The table below lists the effective hole mass, minimum direct gap and effective electron mass of 6 crystals that contain cadmium, as they were calculated with mBJ in VASP 6.6.1. The calculations started from structures that had already been relaxed with r2SCAN.

```
crystal    structure  hole mass (mₑ)  minimum direct gap (eV)  electron mass (mₑ)
CdS         wurtzite             0.6                    2.692               0.252
Cd4Te3Se          Cm             0.4                    1.567               0.159
CdS           P6_3mc             0.6                    2.649               0.247
Cd2TeSe        P-4m2             0.3                    1.625               0.155
MgZnCd2S4       P3m1             0.7                    2.969               0.297
BeCdSeS         Pmm2             0.5                    2.659               0.270
```

The effective electron mass ranged from 0.155 mₑ for Cd2TeSe to 0.297 mₑ for MgZnCd2S4. As a tendency, the effective electron mass increased along with the minimum direct gap across the table.

This did not hold for CdS (wurtzite) and BeCdSeS. The minimum direct gap of CdS (wurtzite) was larger (2.692 eV against 2.659 eV), while its effective electron mass was smaller (0.252 mₑ against 0.270 mₑ). Crystals that contain selenium, of which there were 3, had a mean effective electron mass of 0.195 mₑ, compared with 0.265 mₑ for all others.